This table contains calculated values of the maximum shift of a host atom and defect formation energy for 13 point defects in crystals that contain silicon. The calculations were made with SevenNet-0+D3(BJ) in SevenNet 0.13.0.

```
crystal     crystal structure                                                    defect  max. shift of a host atom (Å)  defect formation energy (eV)
La2Si3O9               P6_3/m                          O interstitial, cell of 29 atoms                            1.0                           1.4
Si2GeSnO8                Cmmm  O vacancy (next to 1 O, 2 Si and 1 Sn), cell of 23 atoms                            0.9                           3.9
MgSiO3                    R3c                              Si vacancy, cell of 39 atoms                            0.4                          12.5
SiGe3N4O2                  P1         Si-on-Ge antisite (site 1 of 3), cell of 30 atoms                            0.2                          −2.7
Si2GeSn3N8               Imm2                              Si vacancy, cell of 27 atoms                            0.9                           7.5
SiP2                     Pbam                         Si interstitial, cell of 49 atoms                            0.4                           0.8
CrSiTe3                     –                       Cr vacancy, sheet, cell of 29 atoms                            0.1                           1.6
MgAl2SiO6               P-3m1                       Mg-on-Si antisite, cell of 40 atoms                            0.2                           2.4
Si3SnO8                  Immm                Si vacancy (site 1 of 2), cell of 47 atoms                            0.2                          13.2
Ca3SiO5                   R3m                 O vacancy (site 2 of 9), cell of 26 atoms                            0.4                           6.2
ZrSiC2                   P3m1         Zr-on-Si antisite (site 1 of 3), cell of 36 atoms                            0.3                          −0.6
Si3GeO8                  Cmmm                 O vacancy (site 3 of 3), cell of 47 atoms                            0.2                           6.3
Si3N4                   I-43d                          N interstitial, cell of 29 atoms                            0.7                           4.4
```

A defect formation energy of 13.2 eV is calculated for the Si vacancy in Si3SnO8, the highest value in the table. The lowest, −2.7 eV, belongs to the Si-on-Ge antisite in SiGe3N4O2. No clear relation between the maximum shift of a host atom and the defect formation energy is seen in this table. The defects are neutral, and their energies refer to atoms exchanged with the pure elements.